**Calculated band gaps of crystals that contain antimony**

Calculations with r2SCAN+D3(BJ), run in GPAW, supply the band gaps of the 11 crystals that contain antimony in the table. The structures we use had previously been relaxed with a different method, r2SCAN. The mean atomic mass in the table follows from the formula and not from the calculations.

| crystal | structure | mean atomic mass (u) | band gap (eV) |
|---|---|---|---|
| LiSbS2 | P3m1 | 48.21 | 0.7 |
| Al3GaSb2As2 | Amm2 | 68.00 | 0.8 |
| Li3Sb | Fm-3m | 35.65 | 1.1 |
| Al2In2Sb3As | Pmm2 | 90.48 | 0.7 |
| AlGa5Sb6 | C222 | 92.18 | 0.7 |
| In6SbAs4P | P3m1 | 95.11 | 0.0 |
| Al3GaSb4 | Amm2 | 79.71 | 0.9 |
| Sb2TeSeS | Cc | 96.43 | 1.2 |
| AlSb | NiAs type | 74.37 | 0.0 |
| LiSbS2 | C2/c | 48.21 | 0.3 |
| MgSnSb2 | R3m | 96.63 | 0.0 |

The band gap and the mean atomic mass show no clear relation in this table.